Crystals that contain titanium: calculated birefringence and minimum optical phonon frequency

The entries of the following table give the birefringence and minimum optical phonon frequency of 9 crystals that contain titanium, as computed with r2SCAN in the unnamed plane-wave code.

| crystal | birefringence, extraordinary less ordinary index | min. optical phonon at Γ (cm⁻¹) |
|---|---|---|
| CaTiO3 (R3c) | -0.0876 | 106.53 |
| BaTiO3 (P4mm) | -0.1515 | -127.94 |
| TiSnO4 (I4_1md) | 0.1519 | 79.06 |
| Ba2HfTiO6 (Fm-3m) | 0.0000 | 123.12 |
| TiCoSb (half-Heusler) | 0.0000 | 236.96 |
| SrCaTi2O6 (I-42m) | 0.0118 | -92.02 |
| BaTiO3 (R-3) | -0.1456 | 110.04 |
| Sr2TiO4 (I4/mmm) | -0.0525 | 117.48 |
| SrTiO3 (R-3) | -0.2006 | 134.98 |

Comparing the birefringence with the minimum optical phonon frequency across the table reveals no clear trend. At 0.1519, the birefringence of TiSnO4 is highest among these crystals, and at -0.2006, that of SrTiO3 is lowest.

In the table of phonon frequencies, a negative value stands for an imaginary frequency. Such a mode indicates that the structure is not stable in this form.